### Table of gap between filled and empty levels and maximum atomic spin moment for point defects in crystals that contain oxygen

Calculated with PBE0 in VASP, the gap between filled and empty levels and maximum atomic spin moment of 9 point defects in crystals that contain oxygen are set out below. Before these calculations, the crystal structures were relaxed with r2SCAN.

\begin{tabular}{lrrrr}
\hline
crystal & crystal structure & defect & gap between filled and empty levels (eV) & max. spin moment of an atom (μB) \\
\hline
SrTiO3 & cubic perovskite & Ir-doped, cell of 40 atoms & 1.630 & 0.673 \\
MgSiO3 & R-3 & Ga-doped, cell of 40 atoms & 0.000 & 0.126 \\
HfTiO4 & P2\_12\_12 & Hf vacancy, cell of 23 atoms & 2.586 & 0.698 \\
LuAlO3 & R3c & 12.5\% Cd & 0.000 & 0.113 \\
GaHO2 & Pmn2\_1 & Mg-doped, cell of 32 atoms & 0.000 & 0.364 \\
ScTaO4 & P2\_1 & 12.5\% N & 3.081 & 0.538 \\
LaYO3 & P2/m & La vacancy, cell of 29 atoms & 2.678 & 0.427 \\
MgO & rock salt & Co-doped, cell of 54 atoms & 4.391 & 2.686 \\
MgScGaO4 & R3m & Au-doped, cell of 28 atoms & 2.409 & 0.527 \\
\hline
\end{tabular}

Of the crystals listed, Co-doped MgO has the largest maximum atomic spin moment (2.686 μB) and LuAlO3 with 12.5% Cd the smallest maximum atomic spin moment (0.113 μB). Crystals with a larger maximum atomic spin moment tend to have a larger gap between filled and empty levels as well. The tendency does not hold for Ir-doped SrTiO3 and the La vacancy in LaYO3. Here the crystal with the larger maximum atomic spin moment, Ir-doped SrTiO3 (0.673 μB against 0.427 μB), has the smaller gap between filled and empty levels (1.630 eV against 2.678 eV).